**Poisson's ratio and density for a set of crystals that contain lead**

For 9 crystals that contain lead, the Poisson's ratio and density given here were calculated with SevenNet-0, using SevenNet 0.13.0.

| crystal | structure | Poisson's ratio | density (g/cm³) |
|---|---|---|---|
| CdPb3S4 | Pmmm | 0.31 | 7.01 |
| Pb4Se3S | Pm-3m | 0.30 | 7.77 |
| CaPbB4C4 | I422 | 0.33 | 4.85 |
| Cd2Pb3Se5 | C2/m | 0.31 | 7.49 |
| FeCo2Pb | Heusler | 0.43 | 11.27 |
| GePbO4 | Cmmm | 0.31 | 7.87 |
| HfTi2Pb3O9 | Cmm2 | 0.27 | 8.35 |
| Li2MgPbP2O8 | P-3 | 0.28 | 4.61 |
| Sn3PbS4 | Pm-3m | 0.33 | 5.64 |

The Poisson's ratio ranges from 0.27 for HfTi2Pb3O9 to 0.43 for FeCo2Pb. Within this table, the density and the Poisson's ratio show no clear relation to each other. Of the crystals listed, 3 contain oxygen. Their Poisson's ratio averages 0.29, while the remaining crystals average 0.34.